For 14 crystals that contain germanium, the table gives elastic constant C11 and elastic constant C33. The values come from PET-OMat-S calculations run in UPET. Only the mean atomic mass is not calculated. It is fixed by the formula.

```
crystal             C11 (GPa)  C33 (GPa)  mean atomic mass (u)
GeSe2 (I-42d)           27.42      25.85                  76.9
LiGe2BiP4 (I-4)         81.02      50.66                  60.6
Ge2SnPb (P-4m2)         76.69      60.28                 117.8
LaYGe4 (P6/mmm)         73.75      88.56                  86.4
Zn2AuIrGe2 (R3m)       126.91     120.94                 110.9
Si3Ge3SnC (R3m)        152.37     156.93                  54.1
Al3Ni5Ge2 (P4/mmm)     176.50     168.06                  52.0
MnFe6Ge (P4/mmm)       293.48     195.63                  57.8
Si2Ge5C3 (R3m)         139.36     195.70                  45.5
Hf2NiPtGe2 (P-4m2)     231.19     228.77                 126.0
Ti3MoGe2 (P-3m1)       236.28     359.27                  64.1
GeSnC3 (R3m)           163.11     362.61                  45.5
VGeO4 (I4_1md)         447.12     423.54                  31.3
GeO2 (P4_2/mnm)        192.26     492.54                  34.9
```

Crystals with a higher elastic constant C33 mostly have a higher elastic constant C11 as well. Compare GeSnC3 with MnFe6Ge. GeSnC3 has the higher elastic constant C33, 362.61 GPa against 195.63 GPa, and still its elastic constant C11 of 163.11 GPa is lower than the 293.48 GPa of MnFe6Ge. Likewise, LaYGe4 has a higher elastic constant C33 than LiGe2BiP4, 88.56 GPa compared with 50.66 GPa, while its elastic constant C11 is lower, with 73.75 GPa for LaYGe4 and 81.02 GPa for LiGe2BiP4.